Calculated volume per atom and density of crystals that contain rhenium

Below are 10 crystals that contain rhenium with their volume per atom and density, as calculated using GPAW 26.7.0 with LDA.

| crystal | structure | volume per atom (Å³) | density (g/cm³) |
|---|---|---|---|
| ReWS4 | P-6m2 | 16.73 | 8.242 |
| ReMoS4 | P-6m2 | 16.57 | 6.855 |
| Pt9Re | P-6m2 | 14.71 | 21.919 |
| TiRe | CsCl type | 14.30 | 13.594 |
| OsRe7 | P-6m2 | 14.14 | 21.920 |
| OsRe | Pmma | 13.87 | 22.533 |
| ReO3 | ReO3 type | 12.68 | 7.674 |
| ZrReB4 | P-6m2 | 9.55 | 9.293 |
| ReC2 | P6_3/mmc | 9.21 | 12.632 |
| ReB2 | P6_3/mmc | 8.80 | 13.072 |

Density and volume per atom do not appear to be related in any clear way here. Mean atomic mass divided by volume per atom gives the density. The conversion factor from u/Å³ to g/cm³ is 1.6605. The largest volume per atom in the table belongs to ReWS4 (16.73 Å³), the smallest to ReB2 (8.80 Å³).